**Density of states near the Fermi level, change in volume per atom and distance to the site's neighbours of point defects in crystals that contain aluminium**

This file covers 10 point defects in crystals that contain aluminium. Their density of states near the Fermi level, change in volume per atom and distance to the site's neighbours are results of calculations with HSE12s in the unnamed code, not measured values.

```
crystal     crystal structure                      defect  DOS within 0.4 eV of the Fermi level (states/eV per atom)  change in volume (%)  mean distance to neighbours (Å)
AlCuPt2                P4/mmm  Au-doped, cell of 32 atoms                                                      0.179                 1.466                           2.7605
Ti4AlRu5               P4/mmm                      25% Hf                                                      0.189                 3.826                           2.8880
Al3Cu2                  P-3m1  Si-doped, cell of 30 atoms                                                      0.235                 0.180                           2.4901
Sr3NbAl2O9              P-3m1                    16.7% La                                                      0.248                -0.009                           2.6984
AlPd                CsCl type  Pt-doped, cell of 32 atoms                                                      0.279                 0.041                           2.6378
TaAlCo2               Heusler  Ir-doped, cell of 32 atoms                                                      0.281                 0.549                           2.6487
TiAlCu2               Heusler  Zr-doped, cell of 32 atoms                                                      0.333                 1.521                           2.6974
Nb2AlC               P6_3/mmc                      25% Cd                                                      0.337                 2.775                           3.0989
AlRu                CsCl type  Bi-doped, cell of 32 atoms                                                      0.346                 2.920                           2.8141
Al2Pt            antifluorite  Ir-doped, cell of 24 atoms                                                      0.347                -0.316                           2.5177
```

Within the table, the distance to the site's neighbours is largest for Nb2AlC with 25% Cd, at 3.0989 Å, and smallest for Si-doped Al3Cu2, at 2.4901 Å. The change in volume per atom and the distance to the site's neighbours broadly increase together: where the change in volume per atom is larger, the distance to the site's neighbours is usually larger. The tendency does not hold for Si-doped Al3Cu2 and Sr3NbAl2O9 with 16.7% La. Although the change in volume per atom of Si-doped Al3Cu2 is larger (0.180 % compared with -0.009 %), its distance to the site's neighbours, 2.4901 Å, is smaller than that of Sr3NbAl2O9 with 16.7% La, 2.6984 Å.